**How crystals of space group P3m1 that contain oxygen differ in volume per atom and band gap**

The table below lists the volume per atom and band gap of 10 crystals of space group P3m1 that contain oxygen, all calculated with PBE in GPAW.

| crystal | volume per atom (Å³) | band gap (eV) |
|---|---|---|
| BaSrCaMgSi2O8 | 13.246 | 4.8 |
| CdCu2O3 | 13.284 | 0.0 |
| Mg2CdO3 | 13.670 | 1.1 |
| SrPbO3 | 15.433 | 0.0 |
| Ba3SrTaNbO9 | 16.073 | 3.1 |
| SnC3O8 | 17.860 | 1.3 |
| LaAgSO | 22.446 | 0.1 |
| Ba2SO | 34.779 | 2.3 |
| Ba2SeO | 36.773 | 1.9 |
| Ba2TeO | 40.160 | 1.3 |

Looking at volume per atom alone, Ba2TeO leads with 40.160 Å³, and BaSrCaMgSi2O8 trails with 13.246 Å³. No clear pattern links volume per atom and band gap among these crystals. Consider Ba2SO 34.779 Å³, Ba2SeO 36.773 Å³, Ba2TeO 40.160 Å³. Each step replaces one element by the one below it in the periodic table, and each step raises the volume per atom.